**Crystals that contain aluminium: band gaps**

This table brings together 20 crystals that contain aluminium and their band gaps. The numbers come from PBE0@PBE calculations run in GPAW 26.7.0. The crystal structures had been relaxed beforehand with r2SCAN. The mean atomic mass is fixed by the formula, so it is not a calculated result like the rest.

| crystal | mean atomic mass (u) | band gap (eV) |
|---|---|---|
| AlIn3As2P2 (Pmm2) | 72.90 | 1.9 |
| AlGaIn2As2P2 (Fmm2) | 67.27 | 2.0 |
| Al3Ga5As8 (Cm) | 64.31 | 2.2 |
| AlIn2AsP2 (Cm) | 65.58 | 2.3 |
| AlGaIn2AsP3 (P1) | 61.77 | 2.3 |
| AlGaInAsP2 (Cm) | 58.07 | 2.4 |
| AlIn2P3 (P3m1) | 58.26 | 2.6 |
| Al2InP3 (P3m1) | 43.62 | 2.6 |
| Al2AsP (R3m) | 39.96 | 2.7 |
| Al3As2P (Imm2) | 43.63 | 2.7 |
| Al6AsP5 (C222) | 32.64 | 2.8 |
| Al5Ga2InAs2P6 (P1) | 45.30 | 2.9 |
| AlGaIn2S6 (P1) | 51.87 | 3.3 |
| Sr4TaNbAl2O12 (I4/mmm) | 43.51 | 3.4 |
| AlInS3 (Cc) | 47.60 | 3.5 |
| Al2GaInN4 (Cm) | 36.82 | 3.7 |
| AlN (zinc blende) | 20.49 | 5.2 |
| Al5BN6 (P3m1) | 19.15 | 6.2 |
| Al2O3 (C2/m) | 20.39 | 7.3 |
| Rb2NaAlF6 (Fm-3m) | 33.49 | 10.3 |

The band gap ranges from 1.9 eV for AlIn3As2P2 up to 10.3 eV for Rb2NaAlF6. As a rule of thumb, the band gap tends to be smaller where the mean atomic mass is higher. There are exceptions. Not all crystals follow this pattern. The mean atomic mass is higher for AlInS3 (47.60 u) than for Al2AsP (39.96 u), whereas the band gap of AlInS3 (3.5 eV) is larger than that of Al2AsP (2.7 eV). On average, the band gap is 2.5 eV for the 11 crystals that contain phosphorus and 5.0 eV for the rest.